### Calculated volume per atom, density and band gap for a set of crystals that contain sulfur

For 8 crystals that contain sulfur, the volume per atom, density and band gap given here were obtained from calculations with PBEsol, performed in VASP 6.6.1.

\begin{tabular}{lrrr}
\hline
crystal & volume per atom (Å³) & density (g/cm³) & band gap (eV) \\
\hline
Zn3CdTe2SeS (Amm2) & 25.7 & 5.46 & 0.705 \\
ZnHg3Se2S2 (Pmm2) & 25.4 & 7.26 & 0.000 \\
CdSn3TeS3 (Pmm2) & 24.7 & 5.82 & 0.000 \\
Cd2PbS3 (Cmmm) & 24.4 & 6.00 & 0.000 \\
Nb2ZnCdS7 (C2) & 23.1 & 3.83 & 0.637 \\
ZrS2 (I4\_1/amd) & 23.0 & 3.74 & 0.148 \\
CdPbS2 (R-3m) & 22.6 & 7.06 & 0.729 \\
NbRe3Te4S4 (R3m) & 21.6 & 8.27 & 0.000 \\
\hline
\end{tabular}

The values of the volume per atom span the interval between 21.6 Å³, found for NbRe3Te4S4, and 25.7 Å³, found for Zn3CdTe2SeS. Within this table, the volume per atom and the density show no clear relation to each other. The relation used here is that density equals mean atomic mass over volume per atom. A mass in u divided by a volume in Å³ is converted to g/cm³ by the factor 1.6605. Taken as a group, the 3 crystals that contain zinc reach a mean volume per atom of 24.7 Å³. The mean for the rest of the table is 23.3 Å³.